The table lists 14 crystals of space group Cm together with their Debye temperature, mean nearest-neighbour distance and bulk modulus. All values were calculated with PET-OMAD-S in UPET 0.3.1.

| crystal | elastic Debye temperature (K) | mean nearest-neighbour distance (Å) | bulk modulus (GPa) |
|---|---|---|---|
| Al2B4Sb2As3P | 443 | 2.163 | 93 |
| MgCd7Te5Se3 | 162 | 2.697 | 43 |
| Si4GeSn2C | 379 | 2.202 | 80 |
| Al3In3As5P | 289 | 2.477 | 62 |
| Mg4IBr7 | 231 | 2.646 | 28 |
| Nb4As3P | 418 | 2.552 | 161 |
| GeSn2TeSe3 | 192 | 2.775 | 44 |
| AlInSbP | 258 | 2.522 | 57 |
| Al2GaInSb2P2 | 288 | 2.493 | 59 |
| Mg3Zn2HgSe2S4 | 202 | 2.416 | 58 |
| KNaAg4S3 | 188 | 2.611 | 37 |
| Ga2In2SbAs3 | 241 | 2.532 | 53 |
| GaIn4Sb3AsP | 213 | 2.591 | 49 |
| SnPb4Te2Se3 | 169 | 3.076 | 45 |

The highest bulk modulus in this set belongs to Nb4As3P, and the lowest bulk modulus belongs to Mg4IBr7. Their values are 161 GPa and 28 GPa. The Debye temperature and the bulk modulus tend to move together. A crystal with a higher Debye temperature usually has a higher bulk modulus as well.

The tendency does not hold everywhere. Take Mg4IBr7 and SnPb4Te2Se3. The Debye temperature of Mg4IBr7 is 231 K and that of SnPb4Te2Se3 is 169 K, so Mg4IBr7 has the higher Debye temperature. Even so, the bulk modulus of Mg4IBr7 is lower than that of SnPb4Te2Se3, 28 GPa compared with 45 GPa. For the bulk modulus, a mean of 84 GPa holds for the 5 crystals that contain arsenic, and a mean of 50 GPa for the others.